Calculations with SevenNet-l3i5 in SevenNet 0.13.0 gave the outward shift of the neighbours, defect formation energy and maximum shift of a host atom for 10 point defects in crystals that contain copper, which are tabulated below.

\begin{tabular}{lrrrrr}
\hline
crystal & crystal structure & defect & mean outward shift of neighbours (Å) & defect formation energy (eV) & max. shift of a host atom (Å) \\
\hline
AlInCu2O4 & P-3m1 & In vacancy, cell of 31 atoms & 0.06 & 5.01 & 0.201 \\
CuSnF6 & P-1 & Cu vacancy, cell of 31 atoms & 0.13 & 4.31 & 0.246 \\
LiBeCuIr & F-43m & Li-on-Be antisite, cell of 32 atoms & 0.11 & 1.21 & 0.183 \\
CuAsH2O4 & Pna2\_1 & H vacancy (site 2 of 2), cell of 31 atoms & 0.08 & 0.50 & 0.401 \\
NiCu2 & I4/mmm & Ni-on-Cu antisite, cell of 27 atoms & -0.01 & 0.16 & 0.012 \\
Mn2Cu2SbAs & P4mm & Cu vacancy, cell of 23 atoms & -0.07 & 0.03 & 0.340 \\
TaCu & R-3m & Cu-on-Ta antisite, cell of 32 atoms & -0.04 & -0.03 & 0.096 \\
Al7Cu & C2/m & Cu-on-Al antisite (site 2 of 4), cell of 32 atoms & -0.03 & -0.20 & 0.280 \\
AlCu & R-3m & Cu-on-Al antisite, cell of 36 atoms & -0.02 & -0.25 & 0.037 \\
Cu4HN & P-42m & N vacancy, +1.2\% biaxial strain in the (001) plane, cell of 23 atoms & -0.28 & -1.98 & 0.326 \\
\hline
\end{tabular}

Among these crystals, the defect formation energy was highest for the In vacancy in AlInCu2O4, with 5.01 eV, and lowest for the N vacancy in Cu4HN, with -1.98 eV. In general, a larger outward shift of the neighbours went together with a higher defect formation energy, although not in every case. One deviation concerned the Cu-on-Al antisite in AlCu and the Cu vacancy in Mn2Cu2SbAs. Although the Cu-on-Al antisite in AlCu had the larger outward shift of the neighbours, with -0.02 Å against -0.07 Å, its defect formation energy (-0.25 eV) was lower than that of the Cu vacancy in Mn2Cu2SbAs (0.03 eV). The defects considered carried no charge, and their energies were given relative to the pure elements with which atoms were exchanged.